This table gives the lattice parameter a, density of states near the Fermi level and density for 12 crystals with the antifluorite structure. The values come from calculations with rSCAN, done in GPAW. The column with the mean atomic mass is not a computed result. It is derived from the formula.

```
crystal	mean atomic mass (u)	a (Å)	DOS within 0.2 eV of the Fermi level (states/eV per atom)	density (g/cm³)
In2Au	142.20	6.5786	0.34	10.0
In2Pt	141.57	6.3985	0.36	10.8
In2Ag	112.50	6.6078	0.35	7.8
Ga2Au	112.14	6.1071	0.29	9.8
In2Rh	110.85	6.3227	0.49	8.7
Al2Au	83.64	6.0173	0.29	7.6
Al2Pt	83.01	5.9086	0.37	8.0
Mg2Pt	81.23	6.2366	0.28	6.7
Cu2Ge	66.57	5.6276	0.37	7.4
Al2Pd	53.46	5.9035	0.37	5.2
Al2Cu	39.17	5.7330	0.27	4.1
Be2Ge	30.22	5.3684	0.07	3.9
```

The lattice parameter a and the mean atomic mass tend to rise together. Where the lattice parameter a is larger, the mean atomic mass is mostly higher too. Compare Mg2Pt with Al2Au. The lattice parameter a is larger for Mg2Pt (6.2366 Å) than for Al2Au (6.0173 Å). Still, the mean atomic mass of Mg2Pt is lower, at 81.23 u against 83.64 u.

Consider Al2Au 6.0173 Å, Ga2Au 6.1071 Å, In2Au 6.5786 Å. Only one element changes, going down its group. The lattice parameter a grows each time. The mean lattice parameter a is 6.4769 Å for the 4 crystals that contain indium. It is 5.8628 Å for the remaining crystals.